**Band gaps of crystals of space group Pmn2_1**

The band gaps in this table were calculated for 10 crystals of space group Pmn2_1 with LAK. The calculations were run in VASP 6.6.1. The crystal structures had been relaxed with PBE before these calculations. Unlike the other columns, the mean atomic mass comes from the formula alone and not from the calculations.

| crystal | band gap (eV) | mean atomic mass (u) |
|---|---|---|
| PdPtGe2 | 0.000 | 112 |
| PtIrSi2 | 0.000 | 111 |
| Lu2Ru2SiGe | 0.000 | 109 |
| TaNbSe5 | 1.063 | 96 |
| FeSbAs | 0.367 | 84 |
| TiPtSi2 | 0.000 | 75 |
| TiTaO4 | 0.000 | 49 |
| MgZnO2 | 2.465 | 30 |
| Li3AsO4 | 4.992 | 20 |
| Li3PO4 | 6.693 | 14 |

Crystals with a higher mean atomic mass mostly have a smaller band gap. Not every pair follows the pattern. For TaNbSe5 and TiTaO4, the mean atomic masses are 96 u and 49 u, so TaNbSe5 has the higher mean atomic mass, yet the band gaps are 1.063 eV and 0.000 eV, and the band gap of TaNbSe5 is the larger one.